Density of states near the Fermi level, volume per atom and formation energy for a set of crystals of four elements

For this exercise I calculated the density of states near the Fermi level, volume per atom and formation energy of 10 crystals of four elements with vdW-DF-C09, running SIESTA 5.4.2, and collected the results in the table below. Only the mean atomic mass is not a calculated result here. The formula determines it.

| crystal | DOS within 0.2 eV of the Fermi level (states/eV per atom) | volume per atom (Å³) | formation energy (eV/atom) | mean atomic mass (u) |
|---|---|---|---|---|
| InBSbN (Pmm2) | 0.29 | 18.28 | 0.171 | 65.35 |
| FeMoPbP (Pm) | 0.54 | 16.29 | 0.046 | 97.49 |
| MnFeBi2O6 (R-3) | 0.36 | 11.59 | −1.522 | 62.47 |
| Ca2NbPbO6 (P4/mmm) | 0.09 | 14.40 | −2.427 | 47.63 |
| Ti4AlMo2Sn (R-3m) | 0.53 | 16.25 | −0.313 | 66.13 |
| TaNbCN (P6_3mc) | 0.31 | 11.03 | −1.124 | 74.97 |
| NiPtIr2Si4 (Pm) | 0.24 | 14.04 | −0.644 | 93.82 |
| PtIr2RuSi4 (Pm) | 0.34 | 14.24 | −0.653 | 99.12 |
| GaInAg7Au (Pm) | 0.27 | 17.34 | −0.002 | 113.66 |
| Cu2GeSnO4 (P4mm) | 0.35 | 13.31 | −0.980 | 47.80 |

- The volume per atom ranges from 11.03 Å³ for TaNbCN up to 18.28 Å³ for InBSbN.
- A higher formation energy tends to come with a larger volume per atom here, although the pattern is not strict.
- Not every pair fits. The volume per atom of Cu2GeSnO4 is smaller than that of Ca2NbPbO6 (13.31 Å³ against 14.40 Å³), although the formation energy of Cu2GeSnO4 is higher (−0.980 eV/atom against −2.427 eV/atom).
- The 3 crystals that contain oxygen have a mean volume per atom of 13.10 Å³. For the others the mean is 15.35 Å³.